The following table gives the band gap, lattice parameter a and formation energy of 8 crystals of space group Pm that contain selenium. The values are results of r2SCAN+D3(BJ) calculations carried out in GPAW 26.7.0.

```
crystal,band gap (eV),a (Å),formation energy (eV/atom)
GeSnSe3S,0.3,6.08,-0.323
Ga4Te3Se,0.7,6.90,-0.477
NbPtTe2Se2,0.0,6.20,-0.487
Al6Ga2Te3Se5,1.3,6.71,-0.622
Ti2Te5Se,0.0,5.73,-0.644
Mo2TeSe2S,0.7,5.74,-0.706
Ti2Te3Se3,0.0,5.51,-0.768
TaNbW2Se4S4,0.0,5.74,-0.963
```

The lattice parameter a and the formation energy broadly go together: crystals whose lattice parameter a is larger mostly have a higher formation energy. Al6Ga2Te3Se5 and GeSnSe3S do not fit the pattern. With 6.71 Å, Al6Ga2Te3Se5 has a larger lattice parameter a than GeSnSe3S with 6.08 Å, yet the formation energy of Al6Ga2Te3Se5 (−0.622 eV/atom) is lower than that of GeSnSe3S (−0.323 eV/atom). No crystal in the table exceeds Ga4Te3Se in lattice parameter a (6.90 Å), and none falls below Ti2Te3Se3 (5.51 Å).